Volume per atom and elastic constant C12 computed for crystals of space group P3m1

The volume per atom and elastic constant C12 given here for 6 crystals of space group P3m1 are results of PBEsol calculations carried out with VASP 6.6.1. Mean atomic masses are taken from the chemical formula and are not results of the calculations.

```
crystal  volume per atom (Å³)  C12 (GPa)  mean atomic mass (u)
ZnPbAsP                  24.7       42.1                  94.6
WMoSiC                   12.4      183.1                  80.0
Zn2SeS                   20.8       54.3                  60.4
LaYO3                    14.6      144.8                  55.2
MgSiSbN                  19.6       41.6                  47.0
GaB2PN2                   9.7      163.7                  25.1
```

Crystals with a higher elastic constant C12 tend to have a smaller volume per atom. This does not hold for ZnPbAsP and MgSiSbN. The elastic constant C12 of ZnPbAsP is higher, 42.1 GPa against 41.6 GPa, while its volume per atom is larger, 24.7 Å³ against 19.6 Å³. An elastic constant C12 of 183.1 GPa is calculated for WMoSiC, the highest value in the table. The lowest, 41.6 GPa, belongs to MgSiSbN.